Here we look at 6 crystals of space group P2_1/m. The table shows their density, volume per atom and minimum direct gap. We calculated these values with vdW-DF-C09, using SIESTA 5.4.2. The mean atomic mass is not a calculated result. It follows directly from the chemical formula.

```
crystal,mean atomic mass (u),density (g/cm³),volume per atom (Å³),minimum direct gap (eV)
NaClO3,21.29,2.63,13.4,4.67
LaYO3,55.16,6.24,14.7,4.06
MoO3,35.99,4.92,12.1,2.44
MoSnO5,42.09,5.67,12.3,2.32
Ag2CO3,45.96,6.35,12.0,1.22
WMoTeS3,83.93,7.15,19.5,1.12
```

Now compare the minimum direct gap with the density. Crystals with a larger minimum direct gap mostly have a lower density. This is a tendency, not a strict rule. Take LaYO3 and MoO3 as a counterexample. Their minimum direct gap values are 4.06 eV and 2.44 eV. Their density values are 6.24 g/cm³ and 4.92 g/cm³. So LaYO3 has the larger minimum direct gap, but its density is higher. Which crystal has the largest minimum direct gap? The answer is NaClO3, with 4.67 eV. The smallest minimum direct gap is found for WMoTeS3, with 1.12 eV.